For this screening we calculated the minimum direct gap, surface energy and mean nearest-neighbour distance of 6 films that contain antimony using PBE+D3(BJ) as implemented in SIESTA 5.4.2, and the results are collected in the table.

```
crystal          crystal structure    film  minimum direct gap (eV)  surface energy (J/m²)  mean nearest-neighbour distance (Å)
Ba2LaSbO6(010)                C2/m  12.1 Å                    2.316                   1.46                                2.199
Ba2AgSb(110)               Heusler   8.9 Å                    0.283                   0.74                                3.522
AlGaSbAs(11-20)               P3m1   4.2 Å                    1.664                   0.61                                2.500
MgSiSb2(010)                Pna2_1   4.5 Å                    0.846                   0.57                                2.599
AlInBiSb(11-20)                R3m   9.2 Å                    0.868                   0.56                                2.749
GaInSb2(11-20)                P3m1   4.5 Å                    1.354                   0.49                                2.700
```

Crystals with a larger minimum direct gap mostly have a smaller mean nearest-neighbour distance, though the trend is not strict. Compare AlInBiSb(11-20) with MgSiSb2(010): the minimum direct gap is larger for AlInBiSb(11-20) (0.868 eV against 0.846 eV), while the mean nearest-neighbour distance is larger (2.749 Å against 2.599 Å). The largest minimum direct gap belongs to Ba2LaSbO6(010) and the smallest minimum direct gap to Ba2AgSb(110), with 2.316 eV and 0.283 eV respectively.